Films with (110) faces that contain nitrogen: work function and density of states near the Fermi level

Below you will find 10 films with (110) faces that contain nitrogen, each with its work function and density of states near the Fermi level as calculated in VASP with PBEsol. The crystal structures themselves had been relaxed beforehand with a different method, PBE.

| crystal | crystal structure | film | work function (eV) | DOS within 0.2 eV of the Fermi level (states/eV per atom) |
|---|---|---|---|---|
| Sc2CN(110) | P4/mmm | 9.2 Å | 4.2 | 0.50 |
| WMoN(110) | P2/m | 7.4 Å | 4.1 | 0.65 |
| HfN(110) | rock salt | 12.8 Å | 3.8 | 0.49 |
| TiNbCN(110) | P4/mmm | 8.8 Å | 3.4 | 0.41 |
| Ti2CN(110) | P4/mmm | 4.3 Å | 3.4 | 0.37 |
| ZrN(110) | rock salt | 4.9 Å | 3.2 | 0.62 |
| TiN(110) | rock salt | 9.0 Å | 3.1 | 0.40 |
| Hf3CN2(110) | I4/mmm | 11.4 Å | 2.7 | 0.25 |
| ZrTiN2(110) | P4/mmm | 6.7 Å | 2.6 | 0.44 |
| ZrHfN2(110) | P4/mmm | 6.8 Å | 2.3 | 0.36 |

The density of states near the Fermi level is highest for WMoN(110) (0.65 states/eV per atom) and lowest for Hf3CN2(110) (0.25 states/eV per atom). The work function and the density of states near the Fermi level mostly move together in this table, with a larger work function usually meaning a higher density of states near the Fermi level. Compare Ti2CN(110) with ZrTiN2(110): the work function is 3.4 eV for Ti2CN(110) and 2.6 eV for ZrTiN2(110), so Ti2CN(110) has the larger work function. Even so, its density of states near the Fermi level of 0.37 states/eV per atom is lower than the 0.44 states/eV per atom of ZrTiN2(110). If you separate out the 3 crystals that contain hafnium, their mean density of states near the Fermi level is 0.37 states/eV per atom, compared with 0.48 states/eV per atom for the rest.